## Calculated maximum shift of a host atom, outward shift of the neighbours and defect formation energy of point defects in crystals that contain hafnium

So far, 11 point defects in crystals that contain hafnium have been calculated with PET-OMAD-S in UPET, and their maximum shift of a host atom, outward shift of the neighbours and defect formation energy are listed in the table.

```
crystal,crystal structure,defect,max. shift of a host atom (Å),mean outward shift of neighbours (Å),defect formation energy (eV)
ZrHfTa2Si4,Pmm2,"Ta-on-Zr antisite, cell of 32 atoms",0.07,0.0,0.34
HfTi2N3,P-3m1,"Ti-on-Hf antisite, cell of 24 atoms",0.04,0.0,-0.07
HfO2,P2_1/c,"O vacancy (4-fold site), cell of 23 atoms",0.07,0.0,1.55
HfTiSi4,F222,"Si vacancy (10-fold site), cell of 35 atoms",0.07,0.0,2.39
HfTi3Si8,C222,"Ti-on-Si antisite (next to 2 Hf, 9 Si and 3 Ti), cell of 36 atoms",0.15,0.0,0.98
Hf4Al6AgAu,C2/m,"Au-on-Hf antisite (next to 2 Ag, 9 Al, 1 Au and 4 Hf), cell of 36 atoms",0.14,0.0,0.81
HfTaNbN3,P2_1/m,"Nb vacancy, cell of 23 atoms",0.16,0.0,0.47
HfPtSi2,Pmc2_1,"Si-on-Pt antisite, cell of 32 atoms",0.10,0.0,2.01
ZrHfTiN3,Imm2,"N vacancy (site 3 of 3), cell of 29 atoms",0.09,0.1,3.14
Hf5Si2C3,R-3m,"C vacancy (site 2 of 2), cell of 29 atoms",0.21,0.1,3.01
HfTe2,–,"Te vacancy, sheet, cell of 35 atoms",0.40,0.4,2.37
```

In general, the defect formation energy is higher where the outward shift of the neighbours is larger, with some exceptions. Against this trend, the Te vacancy in HfTe2 has a larger outward shift of the neighbours than the N vacancy in ZrHfTiN3 (0.4 Å and 0.1 Å), but its defect formation energy of 2.37 eV is lower than the 3.14 eV of the N vacancy in ZrHfTiN3. The highest defect formation energy in the table belongs to the N vacancy in ZrHfTiN3, at 3.14 eV, and the lowest to the Ti-on-Hf antisite in HfTi2N3, at −0.07 eV.